Below are the mean nearest-neighbour distance and density of 14 crystals of space group R-3m that contain tellurium. They were calculated, not measured. The method was PBE, and the program was the unnamed code. The mean atomic mass is not a result of the calculations. It follows from the formula.

```json
[
  {"crystal": "Pt3Te4", "mean atomic mass (u)": 157, "mean nearest-neighbour distance (Å)": 2.67, "density (g/cm³)": 10.5},
  {"crystal": "AlAuTe2", "mean atomic mass (u)": 120, "mean nearest-neighbour distance (Å)": 2.89, "density (g/cm³)": 8.1},
  {"crystal": "TlBiTe2", "mean atomic mass (u)": 167, "mean nearest-neighbour distance (Å)": 3.25, "density (g/cm³)": 7.6},
  {"crystal": "CdPbTe2", "mean atomic mass (u)": 144, "mean nearest-neighbour distance (Å)": 3.13, "density (g/cm³)": 7.5},
  {"crystal": "LiBiTe2", "mean atomic mass (u)": 118, "mean nearest-neighbour distance (Å)": 3.08, "density (g/cm³)": 6.5},
  {"crystal": "AlAgTe2", "mean atomic mass (u)": 98, "mean nearest-neighbour distance (Å)": 2.89, "density (g/cm³)": 6.5},
  {"crystal": "AlCuTe2", "mean atomic mass (u)": 86, "mean nearest-neighbour distance (Å)": 2.83, "density (g/cm³)": 6.3},
  {"crystal": "MnTe", "mean atomic mass (u)": 91, "mean nearest-neighbour distance (Å)": 2.89, "density (g/cm³)": 6.3},
  {"crystal": "GeSnTe2", "mean atomic mass (u)": 112, "mean nearest-neighbour distance (Å)": 3.07, "density (g/cm³)": 6.2},
  {"crystal": "NaBiTe2", "mean atomic mass (u)": 122, "mean nearest-neighbour distance (Å)": 3.20, "density (g/cm³)": 6.0},
  {"crystal": "AlInTe2", "mean atomic mass (u)": 99, "mean nearest-neighbour distance (Å)": 2.98, "density (g/cm³)": 5.6},
  {"crystal": "Li2Pd3TeO8", "mean atomic mass (u)": 42, "mean nearest-neighbour distance (Å)": 1.99, "density (g/cm³)": 5.6},
  {"crystal": "KBiTe2", "mean atomic mass (u)": 126, "mean nearest-neighbour distance (Å)": 3.28, "density (g/cm³)": 5.5},
  {"crystal": "CsTe2O6", "mean atomic mass (u)": 54, "mean nearest-neighbour distance (Å)": 2.11, "density (g/cm³)": 5.4}
]
```

- Where the mean nearest-neighbour distance is larger, the mean atomic mass is mostly higher too.
- Compare GeSnTe2 with Pt3Te4. GeSnTe2 has the larger mean nearest-neighbour distance of the two, 3.07 Å against 2.67 Å. Its mean atomic mass is still lower, 112 u against 157 u. This pair is an exception.
- The series LiBiTe2 3.08 Å, NaBiTe2 3.20 Å, KBiTe2 3.28 Å differs in one element only. That element moves down its group, and the mean nearest-neighbour distance grows with each step.